## Crystals with the fluorite structure, calculated elastic constant C44 and lattice parameter a

The table below lists elastic constant C44 and lattice parameter a for 8 crystals with the fluorite structure, calculated with PET-OMat-S in UPET 0.3.1.

| crystal | C44 (GPa) | a (Å) |
|---|---|---|
| VH2 | 81.27 | 4.21 |
| TiO2 | 21.77 | 4.84 |
| HfO2 | 69.82 | 5.07 |
| ZrO2 | 62.14 | 5.12 |
| NiSi2 | 49.30 | 5.43 |
| RuSi2 | 50.98 | 5.68 |
| ZrS2 | 6.81 | 6.26 |
| CuSn2 | 10.87 | 6.50 |

At the top of the elastic constant C44 range is VH2 with 81.27 GPa. At the bottom is ZrS2 with 6.81 GPa. Elastic constant C44 and lattice parameter a tend to move in opposite directions: where elastic constant C44 is higher, lattice parameter a is usually smaller. ZrO2 and TiO2 do not fit this pattern. Elastic constant C44 is higher for ZrO2 (62.14 GPa against 21.77 GPa), while its lattice parameter a is larger (5.12 Å against 4.84 Å).